# Effective electron mass and electron affinity for a set of single layers

The calculations used PBE+D3(BJ) in VASP 6.6.1 and cover 15 single layers. For each, the table gives the effective electron mass and electron affinity.

| crystal | electron mass (mₑ) | electron affinity (eV) |
|---|---|---|
| PtO2 | 1.512 | 5.3 |
| Hf3SeS5 | 0.397 | 5.1 |
| Bi3SbTe3Se3 | 0.105 | 4.7 |
| Pd3P2S8 | 1.743 | 4.6 |
| Sb4Te3S3 | 0.147 | 4.5 |
| BiSbSe2I2 | 0.268 | 4.5 |
| ZrHf3N4Cl4 | 0.624 | 4.4 |
| In2SeS | 0.216 | 4.4 |
| Bi5SbTe9 | 0.095 | 4.3 |
| GeS2 | 0.307 | 4.1 |
| HfIN | 0.727 | 4.0 |
| MgAl2S4 | 0.346 | 3.2 |
| AlAgCl4 | 0.440 | 3.2 |
| SrH4O3 | 0.680 | 1.4 |
| MgH2O2 | 0.733 | 1.2 |

Across the table, the effective electron mass spans from 0.095 mₑ for Bi5SbTe9 up to 1.743 mₑ for Pd3P2S8. The data give no clear sign that the electron affinity depends on the effective electron mass. The mean effective electron mass is 0.116 mₑ among the 3 crystals that contain tellurium and 0.666 mₑ among the others.